The outward shift of the neighbours and maximum shift of a host atom given here for 15 cobalt vacancies are results of SevenNet-0 calculations carried out with SevenNet 0.13.0.

<table>
<tr><th>crystal</th><th>crystal structure</th><th>defect</th><th>mean outward shift of neighbours (Å)</th><th>max. shift of a host atom (Å)</th></tr>
<tr><td>CoF2</td><td>P4_2/mnm</td><td>Co vacancy, −1.6% biaxial strain in the (001) plane, cell of 23 atoms</td><td>0.228</td><td>0.31</td></tr>
<tr><td>ScInCo6N2</td><td>P4/mmm</td><td>Co vacancy (site 2 of 3), cell of 39 atoms</td><td>0.214</td><td>0.21</td></tr>
<tr><td>Co3O4</td><td>Fd-3m</td><td>Co vacancy (6-fold site), cell of 27 atoms</td><td>0.180</td><td>0.28</td></tr>
<tr><td>MgCo2S4</td><td>spinel</td><td>Co vacancy, cell of 27 atoms</td><td>0.147</td><td>0.26</td></tr>
<tr><td>Zr6Al16Co7</td><td>Fm-3m</td><td>Co vacancy (site 1 of 2), cell of 28 atoms</td><td>0.009</td><td>0.01</td></tr>
<tr><td>AlCo2</td><td>P-3m1</td><td>Co vacancy (next to 8 Co), cell of 35 atoms</td><td>−0.010</td><td>0.02</td></tr>
<tr><td>Co4Si3Ge</td><td>R3</td><td>Co vacancy (next to 6 Co, 1 Ge and 6 Si), cell of 31 atoms</td><td>−0.015</td><td>0.12</td></tr>
<tr><td>Co</td><td>I4/mmm</td><td>Co vacancy, +2.4% biaxial strain in the (001) plane, cell of 26 atoms</td><td>−0.017</td><td>0.03</td></tr>
<tr><td>TaNbCo6</td><td>P4/mmm</td><td>Co vacancy (next to 8 Co and 4 Nb), cell of 31 atoms</td><td>−0.022</td><td>0.03</td></tr>
<tr><td>CoSi2</td><td>fluorite</td><td>Co vacancy, cell of 23 atoms</td><td>−0.030</td><td>0.03</td></tr>
<tr><td>Ti2CoIr</td><td>P4/mmm</td><td>Co vacancy, cell of 31 atoms</td><td>−0.040</td><td>0.19</td></tr>
<tr><td>AlCo</td><td>CsCl type</td><td>Co vacancy, cell of 31 atoms</td><td>−0.040</td><td>0.04</td></tr>
<tr><td>CoNiSi4</td><td>P4/mmm</td><td>Co vacancy, −1% biaxial strain in the (001) plane, cell of 23 atoms</td><td>−0.054</td><td>0.09</td></tr>
<tr><td>NbCo2</td><td>cubic Laves</td><td>Co vacancy, cell of 23 atoms</td><td>−0.138</td><td>0.16</td></tr>
<tr><td>V2CoNiSi2</td><td>P-4m2</td><td>Co vacancy, cell of 23 atoms</td><td>−0.149</td><td>0.41</td></tr>
</table>

A maximum shift of a host atom of 0.41 Å is calculated for the Co vacancy in V2CoNiSi2, the largest value in the table. The smallest, 0.01 Å, belongs to the Co vacancy in Zr6Al16Co7. For these crystals, the outward shift of the neighbours shows no clear dependence on the maximum shift of a host atom. Crystals that contain aluminium, 3 in number, have a mean maximum shift of a host atom of 0.02 Å. For the others the mean is 0.18 Å.